Films with (110) faces, computed ionisation energy and minimum direct gap

For 6 films with (110) faces, ionisation energy and minimum direct gap were computed. The method was rSCAN, and the program was GPAW. The table shows the results. The crystal structures were relaxed beforehand with r2SCAN, a different method.

```
crystal        crystal structure                     film  ionisation energy (eV)  minimum direct gap (eV)
NaLiSiH6(110)              F-43m                   10.0 Å                    5.06                      2.3
SnC(110)             zinc blende          8.9 Å, H-capped                    4.70                      2.1
HgSe(110)            zinc blende                    4.3 Å                    5.63                      1.4
Al3SbAs2(110)                  –  12 Å, Sb at the surface                    5.00                      1.2
GaP(110)             zinc blende                    5.8 Å                    5.75                      1.0
AlAs(110)            zinc blende                    6.1 Å                    5.64                      0.8
```

The ionisation energy is highest for GaP(110) (5.75 eV) and lowest for SnC(110) (4.70 eV). Sorted by minimum direct gap, the crystals show a mostly falling ionisation energy. A crystal with a larger minimum direct gap usually has a lower ionisation energy. NaLiSiH6(110) and SnC(110) break the trend. The minimum direct gap is larger for NaLiSiH6(110) (2.3 eV) than for SnC(110) (2.1 eV). The ionisation energy is higher for NaLiSiH6(110) (5.06 eV) than for SnC(110) (4.70 eV).